### Crystals that contain tellurium: density, product of resistivity and mean free path, volume per atom and maximum zone-centre phonon frequency without LO shift

This table lists 6 crystals that contain tellurium. For each one it gives the density, product of resistivity and mean free path, volume per atom and maximum zone-centre phonon frequency without LO shift. All values were calculated with PBE+D3(BJ) in GPAW 26.7.0.

```
crystal            density (g/cm³)  resistivity × mean free path (×10⁻¹⁶ Ω m²)  volume per atom (Å³)  max. phonon at Γ, no LO shift (cm⁻¹)
ZrTe2 (CdI2 type)            6.820                                       27.93                  28.1                                   223
TaTe2 (R-3m)                 9.415                                       14.60                  25.6                                   221
HfTe2 (CdI2 type)            8.445                                       32.65                  28.4                                   186
NiTe2 (CdI2 type)            8.053                                       12.35                  21.6                                   225
IrTe2 (CdI2 type)           10.546                                       12.30                  23.5                                   178
TiTe2 (CdI2 type)            6.723                                       20.61                  25.0                                   281
```

Now compare the volume per atom with the product of resistivity and mean free path. A larger volume per atom mostly comes with a larger product of resistivity and mean free path. The trend isn't perfect. Compare TaTe2 with TiTe2. Volume per atom: 25.6 Å³ and 25.0 Å³. Product of resistivity and mean free path: 14.60 ×10⁻¹⁶ Ω m² and 20.61 ×10⁻¹⁶ Ω m². So TaTe2 has the larger volume per atom, but its product of resistivity and mean free path is smaller.